Fermi velocity, lattice parameter a and density of states near the Fermi level of crystals of the Cu3Au type that contain rhodium

Here we list Fermi velocity, lattice parameter a and density of states near the Fermi level for 8 crystals of the Cu3Au type that contain rhodium. The calculations used LDA and were run in GPAW 26.7.0.

\begin{tabular}{lrrr}
\hline
crystal & mean Fermi velocity (×10⁵ m/s) & a (Å) & DOS within 0.2 eV of the Fermi level (states/eV per atom) \\
\hline
Al3Rh & 6.5 & 3.818 & 0.3 \\
TaRh3 & 5.5 & 3.825 & 0.5 \\
NbRh3 & 5.4 & 3.823 & 0.5 \\
VRh3 & 4.9 & 3.733 & 0.6 \\
CrRh3 & 4.9 & 3.713 & 0.9 \\
HfRh3 & 4.3 & 3.869 & 0.9 \\
TiRh3 & 4.2 & 3.776 & 0.9 \\
AuRh3 & 2.8 & 3.845 & 2.0 \\
\hline
\end{tabular}

Knowing the lattice parameter a of a crystal here does not help predict its Fermi velocity. In the series VRh3 3.733 Å, NbRh3 3.823 Å, TaRh3 3.825 Å, one element moves down its group. The lattice parameter a rises at each step.